# Table of crystals of space group Pmmm with mean nearest-neighbour distance, minimum optical phonon frequency and maximum zone-centre phonon frequency without LO shift

The table lists the mean nearest-neighbour distance, minimum optical phonon frequency and maximum zone-centre phonon frequency without LO shift of 14 crystals of space group Pmmm. All values were calculated with PET-OMAD-S in UPET.

```
crystal     mean nearest-neighbour distance (Å)  min. optical phonon at Γ (cm⁻¹)  max. phonon at Γ, no LO shift (cm⁻¹)
Ge6Te3SeS2                               2.8206                             -147                                196.66
CoCuAgSn                                 2.6352                               87                                219.09
AgIrRu2                                  2.6280                              118                                221.91
Hf2NbWGe8                                2.7454                               93                                229.64
Na6SiTe                                  2.9116                              -58                                244.43
TiTaCu2                                  2.6696                               98                                255.12
LiLaSnP2                                 2.6755                               26                                321.57
ZrHfTi2Si4                               2.6798                              -26                                361.84
Hf2TiMoSi4                               2.5714                              -76                                381.99
Pt3SnS4                                  2.3470                              -48                                447.26
Pt3GeS4                                  2.3242                             -101                                447.84
Hf3Ti5N8                                 2.1362                              112                                664.29
Hf3TiC4                                  2.2483                              132                                695.57
ZrTeO4F2                                 1.9877                             -135                                707.93
```

The largest mean nearest-neighbour distance in the table belongs to Na6SiTe, at 2.9116 Å. The smallest belongs to ZrTeO4F2, at 1.9877 Å. Crystals with a larger mean nearest-neighbour distance mostly have a lower maximum zone-centre phonon frequency without LO shift. An exception is ZrHfTi2Si4. Its mean nearest-neighbour distance of 2.6798 Å is larger than the 2.6280 Å of AgIrRu2. Its maximum zone-centre phonon frequency without LO shift of 361.84 cm⁻¹ is higher than the 221.91 cm⁻¹ of AgIrRu2. Check the phonon table for negative frequencies. Each one stands for an imaginary frequency. Their presence means that this form of the structure is not stable.